Below are 16 crystals of space group F-43m that contain gold. For each one, the table shows the mean nearest-neighbour distance, elastic constant C12 and shear modulus that come out of our PET-OMat-S calculations in UPET.

\begin{tabular}{lrrr}
\hline
crystal & mean nearest-neighbour distance (Å) & C12 (GPa) & shear modulus (GPa) \\
\hline
GaCo4AuS8 & 2.27 & 76.7 & 53.1 \\
LiInCuAu & 2.75 & 76.1 & 22.6 \\
LiTlCuAu & 2.80 & 61.4 & 17.2 \\
CdAu5 & 2.91 & 101.9 & 17.5 \\
ScAlCdAu & 2.92 & 83.2 & 18.8 \\
ScHfGaAu & 2.93 & 102.4 & 20.6 \\
ScZrGaAu & 2.95 & 97.1 & 18.3 \\
LuScGaAu & 3.00 & 71.8 & 28.0 \\
ErScGaAu & 3.02 & 69.9 & 21.0 \\
LaGdAu4 & 3.03 & 79.2 & 8.9 \\
YScGaAu & 3.04 & 67.3 & 14.3 \\
YMgCdAu & 3.05 & 60.4 & 19.8 \\
YMgInAu & 3.07 & 58.5 & 18.3 \\
YMgAuSn & 3.10 & 58.5 & 14.6 \\
LaMgAlAu & 3.11 & 51.0 & 13.7 \\
YMgAuPb & 3.13 & 54.6 & 16.8 \\
\hline
\end{tabular}

When the mean nearest-neighbour distance goes up, the elastic constant C12 mostly goes down. Take LaGdAu4 and LiTlCuAu. The mean nearest-neighbour distance of LaGdAu4 is larger, 3.03 Å against 2.80 Å, but its elastic constant C12, 79.2 GPa, is higher than that of LiTlCuAu, 61.4 GPa. Another pair that doesn't fit is ScHfGaAu and GaCo4AuS8. If you put their numbers side by side, the mean nearest-neighbour distance is 2.93 Å for ScHfGaAu and 2.27 Å for GaCo4AuS8, so ScHfGaAu has the larger mean nearest-neighbour distance. The elastic constant C12, though, is 102.4 GPa for ScHfGaAu and 76.7 GPa for GaCo4AuS8, which makes it higher for ScHfGaAu. The mean nearest-neighbour distance runs from 2.27 Å for GaCo4AuS8 up to 3.13 Å for YMgAuPb.